Point defects in crystals that contain titanium: density of states near the Fermi level and change in volume per atom

Here we look at 11 point defects in crystals that contain titanium. The table shows their density of states near the Fermi level and change in volume per atom. We calculated these values with r2SCAN+SOC, using the unnamed plane-wave code.

```
crystal,crystal structure,defect,DOS within 0.4 eV of the Fermi level (states/eV per atom),change in volume (%)
Ti3WSi8,Amm2,"Ge-doped, cell of 36 atoms",0.38,0.657
TiAl3,I4/mmm,8.33% Hg,0.41,1.938
Ti3Pd5,P4/mmm,"Zr-doped, cell of 32 atoms",0.68,1.231
Ti3Au,Pm-3n,"Pd-doped, cell of 64 atoms",0.99,-0.130
Ti2InN,P6_3/mmc,"Sn-doped, cell of 32 atoms",0.52,-0.143
Ti4AlRu5,P4/mmm,5% Hf,0.26,0.707
TiPd3,P6_3/mmc,8.33% Au,0.62,1.156
Ti4Co7Ge6,Im-3m,16.7% Sb,0.86,3.397
Ti2N,rutile,6.25% Hf,0.47,1.650
TiC,rock salt,"Mg-doped, cell of 54 atoms",0.18,0.484
TiS,NiAs type,"Sn-doped, cell of 36 atoms",0.66,3.761
```

Does the density of states near the Fermi level depend on the change in volume per atom here? The table gives no clear sign of it.